We calculated the volume per atom, band gap and density of 8 crystals that contain aluminium with MS2, running the calculations in GPAW 26.7.0. The table gathers the results. The mean atomic mass was not calculated in the usual sense. You can get it from the formula alone.

```
crystal   structure  volume per atom (Å³)  mean atomic mass (u)  band gap (eV)  density (g/cm³)
LiAl          Fd-3m                  15.8                  17.0            0.0            1.780
Al2SbAs       P-4m2                  26.0                  62.7            1.1            4.003
Al2CdTe4        I-4                  32.3                  96.7            2.2            4.964
AlGa5As6       P31m                  23.0                  68.8            1.0            4.972
V3Al          Fm-3m                  13.7                  45.0            0.0            5.439
LiZrAlPd      F-43m                  15.8                  57.9            0.8            6.078
Al2Ir        P4/mmm                  16.9                  82.1            0.0            8.062
AlCuPd2      P4/mmm                  13.5                  75.8            0.0            9.347
```

A crystal with a larger band gap will, more often than not, also have a larger volume per atom. Not every pair follows this rule. LiZrAlPd has a larger band gap than Al2Ir (0.8 eV against 0.0 eV), yet its volume per atom is smaller: 15.8 Å³ against 16.9 Å³. The largest volume per atom belongs to Al2CdTe4 (32.3 Å³), the smallest to AlCuPd2 (13.5 Å³).